For 13 crystals that contain aluminium, I give the Fermi velocity, band gap, minimum optical phonon frequency and mean nearest-neighbour distance below. These are calculated values, obtained with PBEsol as implemented in Quantum ESPRESSO.

```
crystal	mean Fermi velocity (×10⁵ m/s)	band gap (eV)	min. optical phonon at Γ (cm⁻¹)	mean nearest-neighbour distance (Å)
MnAlCoSi (F-43m)	3.2	0.0	249	2.417
AlCo (WC type)	4.5	0.0	236	2.442
AlGaCo2 (Heusler)	2.8	0.0	231	2.449
LiAl2Ru (Heusler)	7.3	0.0	230	2.588
Al2Au (antifluorite)	11.0	0.0	229	2.599
AlNi3 (Cu3Au type)	2.4	0.0	214	2.489
TiAl2Mo (I4/mmm)	4.6	0.0	198	2.718
AlCu2Ru (F-43m)	5.1	0.0	176	2.526
AlNi2W (Heusler)	3.9	0.0	155	2.532
AlCuGe (half-Heusler)	7.6	0.0	121	2.519
LiAlAg2 (Heusler)	12.2	0.0	107	2.701
ScAlAg2 (Heusler)	6.0	0.0	99	2.819
Al2CuAg (P-6m2)	8.3	0.0	64	2.616
```

For minimum optical phonon frequency, the range runs from 64 cm⁻¹ for Al2CuAg up to 249 cm⁻¹ for MnAlCoSi. As a rule, the mean nearest-neighbour distance is smaller where the minimum optical phonon frequency is higher, with some exceptions. Compare Al2Au with AlCuGe: Al2Au has the higher minimum optical phonon frequency (229 cm⁻¹ versus 121 cm⁻¹), but a mean nearest-neighbour distance (2.599 Å) that is larger than that of AlCuGe (2.519 Å). The 3 crystals that contain silver have a mean minimum optical phonon frequency of 90 cm⁻¹. The others average 204 cm⁻¹.